Maximum atomic spin moment and mean nearest-neighbour distance for a set of crystals that contain aluminium

Calculations with PBEsol in VASP provided the maximum atomic spin moment and mean nearest-neighbour distance of the 13 crystals that contain aluminium in the table. The mean atomic mass is not a calculated result but follows directly from the chemical formula.

| crystal | structure | max. spin moment of an atom (μB) | mean atomic mass (u) | mean nearest-neighbour distance (Å) |
|---|---|---|---|---|
| PrAl2Au2 | P4/nmm | 2.0 | 117.8 | 2.685 |
| Al3CoPtRh | P4mm | 0.6 | 73.0 | 2.531 |
| EuAl3Ru2 | P6/mmm | 6.5 | 72.5 | 2.647 |
| GdAl3Ag | I4mm | 6.8 | 69.2 | 2.632 |
| EuYAl6Ru4 | P6/mmm | 6.4 | 67.3 | 2.639 |
| MnAlSn | P4/nmm | 2.1 | 66.9 | 2.623 |
| AlCoCuRh | F-43m | 0.9 | 63.1 | 2.503 |
| Al5Cu2IrRu | Pmm2 | 0.5 | 61.7 | 2.463 |
| Lu2TiAlO6 | Fm-3m | 0.4 | 52.1 | 1.999 |
| Mn3Al5CdCu3 | P4mm | 2.6 | 50.2 | 2.574 |
| Ba2AlRuO6 | Fm-3m | 1.7 | 49.9 | 2.117 |
| TiAl2Co3 | P4/mmm | 0.4 | 46.4 | 2.470 |
| Al2CoNi | P2/m | 0.5 | 42.9 | 2.473 |

The mean nearest-neighbour distance is almost equal for EuYAl6Ru4 and MnAlSn, at 2.639 Å and 2.623 Å. The maximum atomic spin moment, in contrast, is 6.4 μB for EuYAl6Ru4 and 2.1 μB for MnAlSn. With some exceptions, the crystals with a larger mean nearest-neighbour distance are also those with a larger maximum atomic spin moment. An exception is PrAl2Au2: its mean nearest-neighbour distance is larger than that of GdAl3Ag (2.685 Å against 2.632 Å), yet its maximum atomic spin moment is smaller (2.0 μB against 6.8 μB). A mean maximum atomic spin moment of 0.6 μB is found for the 4 crystals that contain cobalt, and one of 3.2 μB for the rest.